Calculated outward shift of the neighbours, maximum shift of a host atom and density of states near the Fermi level of point defects in crystals that contain rhenium

The following table gathers 12 point defects in crystals that contain rhenium. For each of them, the outward shift of the neighbours, maximum shift of a host atom and density of states near the Fermi level were obtained by calculation with r2SCAN in the unnamed code.

| crystal | crystal structure | defect | mean outward shift of neighbours (Å) | max. shift of a host atom (Å) | DOS within 0.4 eV of the Fermi level (states/eV per atom) |
|---|---|---|---|---|---|
| ReMoTe2S2 | Imm2 | S-on-Mo antisite, cell of 24 atoms | −0.18 | 0.209 | 0.38 |
| Re7B3 | P6_3mc | Re vacancy (site 1 of 3), cell of 39 atoms | −0.14 | 0.143 | 0.47 |
| Re3MoTe4S4 | R3m | S-on-Re antisite, cell of 48 atoms | −0.13 | 0.226 | 0.29 |
| TiReSi | P-62m | Si vacancy (6-fold site), cell of 26 atoms | −0.07 | 0.165 | 0.52 |
| HfReSi | P-62m | Hf vacancy, cell of 26 atoms | −0.06 | 0.186 | 0.47 |
| Re | hcp | Re vacancy, cell of 47 atoms | −0.03 | 0.050 | 0.83 |
| TaRe | Cmmm | Re-on-Ta antisite, cell of 32 atoms | −0.03 | 0.041 | 0.54 |
| HfRe2 | P6_3/mmc | Re-on-Hf antisite, cell of 36 atoms | −0.02 | 0.090 | 0.78 |
| Re2C | P6_3/mmc | Re vacancy, cell of 23 atoms | 0.02 | 0.116 | 0.36 |
| Re3SnTe4S4 | R3m | S vacancy (next to 2 Re), cell of 23 atoms | 0.06 | 1.096 | 0.41 |
| Re3MoO12 | P4/mmm | O vacancy (site 4 of 4), cell of 31 atoms | 0.09 | 0.163 | 0.25 |
| ReMoO6 | P4mm | O vacancy (next to 1 Mo and 1 Re), cell of 31 atoms | 0.14 | 0.372 | 0.21 |

On the whole, the maximum shift of a host atom is smaller where the density of states near the Fermi level is higher. This is a tendency, not a strict law. The tendency does not hold for the S vacancy in Re3SnTe4S4 and the O vacancy in Re3MoO12. Here the crystal with the higher density of states near the Fermi level, the S vacancy in Re3SnTe4S4 (0.41 states/eV per atom against 0.25 states/eV per atom), has the larger maximum shift of a host atom: 1.096 Å against 0.163 Å. Another departure concerns the Hf vacancy in HfReSi and the Re vacancy in Re2C. Although the Hf vacancy in HfReSi has the higher density of states near the Fermi level of the two, 0.47 states/eV per atom as opposed to 0.36 states/eV per atom, it shows the larger maximum shift of a host atom: 0.186 Å against 0.116 Å for the Re vacancy in Re2C. If we separate the 3 crystals that contain sulfur from the rest, the mean maximum shift of a host atom is 0.510 Å in the first group and 0.147 Å in the second.